## Films with (100) faces: work function and mean nearest-neighbour distance

The table below gathers 13 films with (100) faces and gives their work function and mean nearest-neighbour distance, all calculated with r2SCAN+D3(BJ)-ATM in the unnamed plane-wave code.

```json
[
  {"crystal": "TiAl2(100)", "crystal structure": "Cmmm", "film": "9.8 Å", "work function (eV)": 4.23, "mean nearest-neighbour distance (Å)": 2.7278},
  {"crystal": "Ta5Nb(100)", "crystal structure": "P2/m", "film": "5.7 Å", "work function (eV)": 3.63, "mean nearest-neighbour distance (Å)": 2.6787},
  {"crystal": "In2AgAsSe2(100)", "crystal structure": "I-4m2", "film": "6.4 Å", "work function (eV)": 4.67, "mean nearest-neighbour distance (Å)": 2.5940},
  {"crystal": "NbSiAs(100)", "crystal structure": "P4/nmm", "film": "5.2 Å", "work function (eV)": 4.59, "mean nearest-neighbour distance (Å)": 2.5725},
  {"crystal": "ZrPd7As2(100)", "crystal structure": "I4/mmm", "film": "6.1 Å", "work function (eV)": 4.47, "mean nearest-neighbour distance (Å)": 2.5438},
  {"crystal": "HfTiSi3Ge(100)", "crystal structure": "C2", "film": "4.3 Å", "work function (eV)": 4.12, "mean nearest-neighbour distance (Å)": 2.4750},
  {"crystal": "AlCu8(100)", "crystal structure": "I4/mmm", "film": "7.6 Å", "work function (eV)": 4.48, "mean nearest-neighbour distance (Å)": 2.4699},
  {"crystal": "TiGe2(100)", "crystal structure": "Fddd", "film": "4.9 Å", "work function (eV)": 4.71, "mean nearest-neighbour distance (Å)": 2.4127},
  {"crystal": "ZrZnAgC2(100)", "crystal structure": "I-4m2", "film": "4.1 Å", "work function (eV)": 3.39, "mean nearest-neighbour distance (Å)": 2.0436},
  {"crystal": "LaTiO3(100)", "crystal structure": "Pnma", "film": "8.4 Å", "work function (eV)": 2.73, "mean nearest-neighbour distance (Å)": 2.0297},
  {"crystal": "Ti4O5(100)", "crystal structure": "I4/m", "film": "6.6 Å", "work function (eV)": 2.18, "mean nearest-neighbour distance (Å)": 1.9733},
  {"crystal": "TiIrO4(100)", "crystal structure": "Cmmm", "film": "12.7 Å", "work function (eV)": 5.99, "mean nearest-neighbour distance (Å)": 1.9141},
  {"crystal": "Ti3MoSi2C6(100)", "crystal structure": "C2", "film": "9.7 Å", "work function (eV)": 3.90, "mean nearest-neighbour distance (Å)": 1.8970}
]
```

The work function spans a range from 2.18 eV for Ti4O5(100) up to 5.99 eV for TiIrO4(100). Knowing the mean nearest-neighbour distance of a crystal here says little about its work function, as the two do not follow each other in any clear way. TiIrO4(100) and Ti3MoSi2C6(100) are almost identical in mean nearest-neighbour distance, at 1.9141 Å and 1.8970 Å, yet their work function differs clearly: 5.99 eV against 3.90 eV.